The values in this table were calculated, not taken from elsewhere: change in volume per atom and distance to the site's neighbours for 12 fluorine-doped crystals that contain oxygen, from PET-OMat-S+D3(BJ) runs in UPET.

| crystal | crystal structure | defect | change in volume (%) | mean distance to neighbours (Å) |
|---|---|---|---|---|
| BaO2 | Pnma | F-doped, cell of 24 atoms | 7.43 | 2.539 |
| MgZnGeO4 | Imma | F-doped, cell of 28 atoms | 2.17 | 2.203 |
| MgZn3O4 | Amm2 | F-doped, cell of 32 atoms | 2.08 | 2.201 |
| Mg3ZnO4 | P4/mmm | F-doped, +1.6% biaxial strain in the (001) plane, cell of 32 atoms | 1.82 | 2.246 |
| ScAlIn2O6 | P-6m2 | F-doped, cell of 30 atoms | 1.70 | 2.141 |
| ScGa2InO6 | P-3m1 | F-doped, cell of 30 atoms | 1.51 | 2.251 |
| Bi2SeO2 | I4/mmm | F-doped, cell of 25 atoms | 1.01 | 2.482 |
| SrTiO3 | cubic perovskite | F-doped, cell of 40 atoms | 0.51 | 2.073 |
| BaSrHfTiO6 | F-43m | F-doped, cell of 40 atoms | 0.44 | 2.143 |
| Li2GeO3 | Cmc2_1 | F-doped, cell of 36 atoms | −0.04 | 2.001 |
| Sr2GeO4 | Ama2 | F-doped, cell of 42 atoms | −0.09 | 1.962 |
| ZrO2 | P4_2/nmc | F-doped, cell of 24 atoms | −0.48 | 2.170 |

F-doped BaO2 had the largest change in volume per atom in the table (7.43 %), and F-doped ZrO2 had the smallest change in volume per atom (−0.48 %). Crystals with a larger distance to the site's neighbours mostly had a larger change in volume per atom as well. This did not hold for F-doped Bi2SeO2 compared with F-doped MgZn3O4. With a larger distance to the site's neighbours of 2.482 Å against 2.201 Å, F-doped Bi2SeO2 still had a smaller change in volume per atom, 1.01 % against 2.08 %.